GPAW 26.7.0 calculations with GLLB-SC provided the minimum direct gaps of the 14 crystals that contain sulfur in the table. Before these calculations, the structures had been relaxed with r2SCAN. The mean atomic mass given in the table derives from the formula alone.

| crystal | structure | minimum direct gap (eV) | mean atomic mass (u) |
|---|---|---|---|
| Pb8Se5S3 | P2/m | 1.006 | 134.29 |
| Sn6Pb2Te2Se5S | Pm | 1.530 | 113.05 |
| Ge2Sn6Te2Se5S | Pm | 1.445 | 96.23 |
| CdPbS2 | P3m1 | 3.091 | 95.93 |
| YAgTeS | Pmm2 | 1.413 | 89.11 |
| Cd5HgSeS5 | Cm | 1.653 | 83.49 |
| Ge4Te2SeS | C2/m | 0.546 | 82.09 |
| Zn4Te2SeS | P-42m | 1.763 | 78.47 |
| ZnCdSeS | Pmc2_1 | 2.034 | 72.21 |
| BeCd5SeS5 | Cm | 2.426 | 67.53 |
| Zn5SeS4 | Cm | 3.209 | 53.41 |
| Mg2ZnCdSeS3 | Cm | 3.762 | 50.19 |
| ZnS | zinc blende | 3.652 | 48.72 |
| Na3SbS4 | I-43m | 3.728 | 39.87 |

Where the minimum direct gap is larger, the mean atomic mass is mostly lower. Although Sn6Pb2Te2Se5S has a larger minimum direct gap than Ge4Te2SeS (1.530 eV and 0.546 eV), its mean atomic mass of 113.05 u is higher than the 82.09 u of Ge4Te2SeS.

The largest and smallest values of the minimum direct gap are those of Mg2ZnCdSeS3 (3.762 eV) and Ge4Te2SeS (0.546 eV). The 5 crystals in the table that contain tellurium differ in mean minimum direct gap from the others: 1.339 eV compared with 2.729 eV.